## Calculated values of formation energy and elastic constant C11 across crystals of space group P4mm

Using MACE-MPA-0 as implemented in MACE, we computed the formation energy and elastic constant C11 of 16 crystals of space group P4mm. The table below summarizes these values.

| crystal | formation energy (eV/atom) | C11 (GPa) |
|---|---|---|
| Zr2TiVN4 | -1.52 | 396.19 |
| Al5Co2PtRu2 | -0.71 | 299.60 |
| SmYAu2Bi4 | -0.55 | 72.06 |
| LiLaCu4Ge4 | -0.28 | 114.72 |
| VIrRuGe | -0.26 | 351.14 |
| AlCoRuSn | -0.26 | 279.59 |
| AlInCoRu | -0.21 | 216.48 |
| TiNbVCo9 | -0.20 | 302.47 |
| MnCdCoSi | -0.16 | 180.45 |
| Ga2Fe3Co3Ir2 | -0.15 | 292.81 |
| Fe2NiPt | -0.12 | 333.23 |
| AlCoCuRu | -0.09 | 229.47 |
| TaCo3Ru3W | -0.09 | 384.28 |
| AlCu2Ag | -0.07 | 109.49 |
| MnNi9PdPt | -0.04 | 274.61 |
| Co3Au3Ru2 | 0.31 | 220.29 |

No clear connection between the elastic constant C11 and the formation energy emerges from these values. Among these crystals, Co3Au3Ru2 has the highest formation energy at 0.31 eV/atom, while Zr2TiVN4 has the lowest at -1.52 eV/atom. The 3 crystals that contain vanadium have a mean formation energy of -0.66 eV/atom, while the others average -0.19 eV/atom.